# Table of density of states near the Fermi level and Fermi velocity: crystals of space group R-3m

The table lists density of states near the Fermi level and Fermi velocity for 8 crystals of space group R-3m, calculated with WC in Quantum ESPRESSO 7.5. All crystal structures had first been relaxed with PBE. Mean atomic masses are fixed by the formulas and need no calculation.

\begin{tabular}{lrrr}
\hline
crystal & mean atomic mass (u) & DOS within 0.2 eV of the Fermi level (states/eV per atom) & mean Fermi velocity (×10⁵ m/s) \\
\hline
BiTe & 168.29 & 0.670 & 11.27 \\
In & 114.82 & 0.417 & 14.66 \\
ZrWN2 & 75.77 & 0.474 & 6.08 \\
TiTaSi2 & 71.25 & 0.626 & 3.94 \\
Co3Pd & 70.80 & 1.163 & 2.87 \\
TiWN2 & 64.93 & 0.538 & 5.89 \\
ZrTiN2 & 41.78 & 0.402 & 6.64 \\
KTiS2 & 37.77 & 0.433 & 1.95 \\
\hline
\end{tabular}

Crystals with a higher Fermi velocity mostly have a higher mean atomic mass as well. ZrTiN2 and TiTaSi2 break the pattern. The Fermi velocity of ZrTiN2 is higher (6.64 ×10⁵ m/s against 3.94 ×10⁵ m/s), but its mean atomic mass is lower (41.78 u against 71.25 u). Fermi velocity ranges from 1.95 ×10⁵ m/s for KTiS2 to 14.66 ×10⁵ m/s for In. For the 4 crystals that contain titanium, the mean Fermi velocity comes to 4.60 ×10⁵ m/s. The remaining crystals give 8.72 ×10⁵ m/s.